# Gap between filled and empty levels and distance to the site's neighbours of oxygen-doped crystals that contain fluorine

We report here the gap between filled and empty levels and distance to the site's neighbours of 8 oxygen-doped crystals that contain fluorine, as calculated at the PBEsol level in VASP 6.6.1.

| crystal | crystal structure | defect | gap between filled and empty levels (eV) | mean distance to neighbours (Å) |
|---|---|---|---|---|
| MgF2 | P4_2/mnm | O-doped, −1% biaxial strain in the (001) plane, cell of 24 atoms | 1.2 | 2.02 |
| BaSrI2F2 | P2_1/m | O-doped, cell of 24 atoms | 1.0 | 2.65 |
| SrF2 | Pnma | O-doped, cell of 24 atoms | 0.7 | 2.67 |
| AlF3 | R-3c | O-doped, cell of 32 atoms | 0.7 | 1.85 |
| MnF2 | P4_2/mnm | O-doped, cell of 24 atoms | 0.1 | 1.91 |
| SrCdF4 | R-3m | O-doped, cell of 24 atoms | 0.0 | 2.44 |
| Li4NF | I4_1/a | O-doped, cell of 48 atoms | 0.0 | 2.08 |
| NaF | rock salt | O-doped, cell of 32 atoms | 0.0 | 2.35 |

The data show no consistent trend linking the distance to the site's neighbours to the gap between filled and empty levels.